All entries in the table come from LDA calculations in CP2K 2026.2 and give the distance to the site's neighbours and density of states near the Fermi level of 11 point defects in crystals that contain tin.

```
crystal	crystal structure	defect	mean distance to neighbours (Å)	DOS within 0.4 eV of the Fermi level (states/eV per atom)
VSn2	Fddd	12.5% Sb	3.206	0.643
Ge2Sn3	Cm	8.33% Si	2.930	0.416
Sn	P6_3/mmc	12.5% Sb	2.829	0.323
MoSnSe4	P-6m2	In-doped, cell of 24 atoms	2.680	0.274
Si6SnC	P-42m	Sb-doped, cell of 32 atoms	2.390	0.189
Ge4SnC	P3m1	Sb-doped, cell of 24 atoms	2.559	0.179
Ge3Sn	P3m1	16.7% P	2.481	0.172
CuSn3O4	P4mm	8.33% Al	1.824	0.127
Si2Ge3Sn5	R3m	Al-doped, cell of 30 atoms	2.582	0.110
Si4GeSn3	R3m	6.25% Al	2.573	0.107
Si3Ge5Sn3C	P3m1	6.67% Al	2.458	0.096
```

Of all entries, VSn2 with 12.5% Sb has the highest density of states near the Fermi level, at 0.643 states/eV per atom, and Si3Ge5Sn3C with 6.67% Al the lowest density of states near the Fermi level, at 0.096 states/eV per atom. A larger distance to the site's neighbours mostly goes with a higher density of states near the Fermi level, though not in every case. Exceptions exist. One is Al-doped Si2Ge3Sn5, whose distance to the site's neighbours of 2.582 Å is larger than the 2.390 Å of Sb-doped Si6SnC, while its density of states near the Fermi level of 0.110 states/eV per atom is lower than the 0.189 states/eV per atom of Sb-doped Si6SnC. A further departure occurs for Si4GeSn3 with 6.25% Al and Ge3Sn with 16.7% P: although Si4GeSn3 with 6.25% Al has a larger distance to the site's neighbours (2.573 Å versus 2.481 Å), its density of states near the Fermi level (0.107 states/eV per atom) is lower than that of Ge3Sn with 16.7% P (0.172 states/eV per atom). Grouping the crystals by whether they contain silicon gives a mean density of states near the Fermi level of 0.126 states/eV per atom for the 4 that do and 0.305 states/eV per atom for the others.